## Crystals of space group P4/nmm that contain sulfur compared by lattice parameter a and density

The table lists the lattice parameter a and density of 6 crystals of space group P4/nmm that contain sulfur, which we calculate with PBE in SIESTA 5.4.2. The mean atomic mass is fixed by the formula and needs no calculation.

| crystal | a (Å) | density (g/cm³) | mean atomic mass (u) |
|---|---|---|---|
| ZrPbS | 4.06 | 8.09 | 110.2 |
| HfSiS | 3.55 | 7.87 | 79.5 |
| LaZnSbS | 4.68 | 5.86 | 89.5 |
| BaNiS2 | 4.41 | 4.98 | 65.0 |
| BaCrS2 | 4.62 | 4.31 | 63.4 |
| Mg2SeS | 3.83 | 3.34 | 39.9 |

Across the table, the lattice parameter a does not follow the mean atomic mass in any clear way. The lattice parameter a ranges from 3.55 Å for HfSiS to 4.68 Å for LaZnSbS.

PBE usually gives volumes slightly larger than measured, and hence densities slightly too low.